**A table of minimum direct gaps for crystals that contain silicon**

For 16 crystals that contain silicon, the following table gives the minimum direct gaps as calculated with PBE0@PBE in GPAW 26.7.0. The atomic positions and cell shapes were relaxed in advance, using PBEsol. We did not calculate the mean atomic mass. It is simply worked out from the chemical formula.

```
crystal,structure,minimum direct gap (eV),mean atomic mass (u)
SnSiO4,P2_1/c,4.72,35
Cd2SiSnO6,R3,4.03,47
Si5GeN8,I-4,6.13,23
Zr2HfSiO8,I-4,7.08,43
Hf2SiN4,R3m,1.67,63
ZnSiN2,P3m1,2.93,30
Si2Ge,C2/m,2.29,43
ZrSiO4,R-3m,4.03,31
Si3GeO8,P2/m,6.67,24
Si3SnO8,P3,6.14,28
K2SiF6,Fm-3m,10.59,24
SiGe,Pmma,1.78,50
Si2SnC3,I-4m2,3.29,35
Si5CN8,I-4,4.72,19
SiGe,Cc,1.74,50
MgSiAs2,I-42d,2.37,51
```

The minimum direct gap ranges from 1.67 eV for Hf2SiN4 up to 10.59 eV for K2SiF6. As a rule of thumb, the mean atomic mass tends to be lower where the minimum direct gap is larger. There are exceptions. Not every crystal fits, though. Zr2HfSiO8 has a larger minimum direct gap than ZnSiN2 (7.08 eV against 2.93 eV), yet a higher mean atomic mass (43 u against 30 u). Comparing Si3GeO8 with Si5CN8 gives a further exception. Although Si3GeO8 has the larger minimum direct gap of the two (6.67 eV versus 4.72 eV), its mean atomic mass is higher: 24 u for Si3GeO8 and 19 u for Si5CN8.